Here we compare 8 crystals of space group P312 that contain tungsten. For each one the table gives the formation energy and lattice parameter a. The values come from r2SCAN calculations in VASP 6.6.1.

\begin{tabular}{lrr}
\hline
crystal & formation energy (eV/atom) & a (Å) \\
\hline
TaAl7Rh3W & -0.38 & 4.910 \\
TaAl10W & -0.19 & 4.907 \\
NbAl10W & -0.22 & 4.906 \\
Al7Rh3WMo & -0.39 & 4.912 \\
Ti6VW3Si6 & -0.65 & 7.371 \\
Ti6V3WSi6 & -0.76 & 7.334 \\
Al10WMo & -0.23 & 4.865 \\
BaWMoO6 & -2.50 & 5.367 \\
\hline
\end{tabular}

- Ti6VW3Si6 has the largest lattice parameter a in the table, at 7.371 Å. Al10WMo has the smallest, at 4.865 Å.
- Crystals with a higher formation energy mostly have a smaller lattice parameter a.
- An exception is TaAl10W against Al10WMo: TaAl10W has the higher formation energy of the two (-0.19 eV/atom against -0.23 eV/atom), yet its lattice parameter a of 4.907 Å is larger than that of Al10WMo (4.865 Å).
- Group the crystals. Those that contain aluminium (5 of them) average 4.900 Å in lattice parameter a. The remaining ones average 6.691 Å.